We calculated volume per atom and maximum zone-centre phonon frequency without LO shift for 17 crystals of space group P2_1/m that contain oxygen with MACE-MPA-0, running MACE. The values follow.

| crystal | volume per atom (Å³) | max. phonon at Γ, no LO shift (cm⁻¹) |
|---|---|---|
| NaBiO2 | 19.8 | 511.9 |
| LaLuO3 | 14.6 | 528.8 |
| MnCrO4 | 10.6 | 557.9 |
| LaScO3 | 16.3 | 580.6 |
| LaSbO3 | 17.1 | 636.1 |
| LaAsO3 | 14.6 | 698.0 |
| BaTiAl2O6 | 14.1 | 824.2 |
| BaZrAl2O6 | 14.7 | 842.9 |
| BaHfAl2O6 | 14.3 | 882.6 |
| TiVO4 | 17.0 | 945.2 |
| LiClO3 | 13.4 | 950.2 |
| WMoO6 | 14.6 | 981.3 |
| BSbO3 | 14.6 | 1147.4 |
| LaBO3 | 13.3 | 1229.7 |
| Na2SnSbCO7 | 15.5 | 1552.2 |
| CsAsH2O4 | 16.7 | 2864.7 |
| Li4H3IO3 | 14.4 | 3619.7 |

The table shows no clear tendency connecting maximum zone-centre phonon frequency without LO shift with volume per atom.